Below you'll find 7 point defects in crystals that contain selenium with their distance to the site's neighbours and density of states near the Fermi level. These are calculated values. The method was LDA, run in SIESTA 5.4.2.

| crystal | crystal structure | defect | mean distance to neighbours (Å) | DOS within 0.4 eV of the Fermi level (states/eV per atom) |
|---|---|---|---|---|
| PtSe2 | – | 8.33% Bi, sheet | 2.813 | 0.094 |
| ReMo3Se4S4 | Pm | 12.5% Br | 2.798 | 0.195 |
| NbWSe2S2 | P-6m2 | 25% Br | 2.609 | 0.236 |
| NbW3SeS7 | P3m1 | 14.3% Sb | 2.905 | 0.328 |
| TiSnSe4 | – | 16.7% In, sheet | 2.734 | 0.329 |
| Cu3Se2 | P-42_1m | 12.5% Cl | 2.507 | 0.493 |
| NbSe2 | – | 12.5% P, sheet | 2.411 | 0.500 |

For distance to the site's neighbours, NbW3SeS7 with 14.3% Sb is at the top with 2.905 Å. NbSe2 with 12.5% P is at the bottom with 2.411 Å. Crystals with a larger distance to the site's neighbours mostly have a lower density of states near the Fermi level. It is a tendency, not a strict rule. NbW3SeS7 with 14.3% Sb is one case that doesn't fit. Its distance to the site's neighbours of 2.905 Å is larger than the 2.798 Å of ReMo3Se4S4 with 12.5% Br. Its density of states near the Fermi level of 0.328 states/eV per atom is higher than the 0.195 states/eV per atom of ReMo3Se4S4 with 12.5% Br.